Below you'll find lattice parameter c and lattice thermal conductivity at 300 K for 7 crystals of the CdI2 type. These are calculated values. I used VASP with rev-vdW-DF2.

| crystal | c (Å) | lattice thermal conductivity at 300 K (W/(m K)) |
|---|---|---|
| NiO2 | 4.311 | 195.8 |
| ZrS2 | 5.809 | 12.1 |
| PdO2 | 4.173 | 186.5 |
| HfS2 | 5.827 | 12.4 |
| SnS2 | 5.862 | 9.3 |
| SnSe2 | 6.088 | 4.9 |
| PtO2 | 4.079 | 253.8 |

If you sort by lattice thermal conductivity at 300 K, the lattice parameter c mostly drops as you go. A higher lattice thermal conductivity at 300 K tends to mean a smaller lattice parameter c. Compare NiO2 with PdO2. NiO2 has a higher lattice thermal conductivity at 300 K (195.8 W/(m K) against 186.5 W/(m K)). Its lattice parameter c, though, is larger: 4.311 Å against 4.173 Å. I split the table. The 3 crystals that contain oxygen average 212.0 W/(m K) in lattice thermal conductivity at 300 K. The remaining ones average 9.7 W/(m K). The series NiO2 195.8 W/(m K), PdO2 186.5 W/(m K), PtO2 253.8 W/(m K) changes just one element, down a group. Here the lattice thermal conductivity at 300 K neither rises nor falls steadily.